Calculated values of outward shift of the neighbours and maximum shift of a host atom follow for 9 point defects in crystals that contain nitrogen. Method: PBEsol. Program: VASP.

\begin{tabular}{lrrrr}
\hline
crystal & crystal structure & defect & mean outward shift of neighbours (Å) & max. shift of a host atom (Å) \\
\hline
Si4GeSnN8 & Pm & Si vacancy (site 1 of 4), cell of 27 atoms & 0.239 & 0.65 \\
ScIn3N4 & Pm-3m & Sc vacancy, cell of 31 atoms & 0.156 & 0.16 \\
Ge3N4 & Fd-3m & Ge vacancy (6-fold site), cell of 27 atoms & 0.133 & 0.17 \\
Sc2AlInN4 & R-3m & Al vacancy, cell of 31 atoms & 0.128 & 0.13 \\
HfNbN2 & P-6m2 & Nb vacancy, cell of 35 atoms & 0.103 & 0.12 \\
Ti2CN & R-3m & Ti vacancy, cell of 27 atoms & 0.073 & 0.09 \\
Al2B3N5 & R3m & Al vacancy (site 1 of 2), cell of 39 atoms & 0.054 & 0.14 \\
LiMgN & Pnma & Mg-on-Li antisite, cell of 24 atoms & 0.042 & 0.15 \\
WMoN & I-4m2 & Mo-on-W antisite, cell of 30 atoms & 0.013 & 0.03 \\
\hline
\end{tabular}

The smallest maximum shift of a host atom is that of the Mo-on-W antisite in WMoN, 0.03 Å. The largest is that of the Si vacancy in Si4GeSnN8, 0.65 Å. A larger maximum shift of a host atom tends to go with a larger outward shift of the neighbours, though not in every case. The Mg-on-Li antisite in LiMgN and the Nb vacancy in HfNbN2 are an exception. The maximum shift of a host atom of the Mg-on-Li antisite in LiMgN, 0.15 Å, exceeds that of the Nb vacancy in HfNbN2, 0.12 Å, yet the outward shift of the neighbours of the Mg-on-Li antisite in LiMgN is smaller: 0.042 Å against 0.103 Å.